Calculated density of states near the Fermi level and lattice parameter a for crystals of space group P4/nmm

Listed here are 7 crystals of space group P4/nmm with their density of states near the Fermi level and lattice parameter a, as calculated with rVV10 in VASP.

```
crystal,DOS within 0.2 eV of the Fermi level (states/eV per atom),a (Å)
CuSnO2,0.38,3.87
CuO,0.52,3.88
TiAg,0.52,2.93
HfAg,0.56,3.46
ZrCu,0.61,3.33
FeTe,0.67,3.67
ZrIn,1.34,3.90
```

Between lattice parameter a and density of states near the Fermi level there is no evident link in these data. With lattice parameters a of 3.88 Å and 3.90 Å, CuO and ZrIn are almost alike in this respect. Their densities of states near the Fermi level, 0.52 states/eV per atom and 1.34 states/eV per atom, are not. No crystal here exceeds the lattice parameter a of ZrIn, which is 3.90 Å, and none falls below that of TiAg, which is 2.93 Å.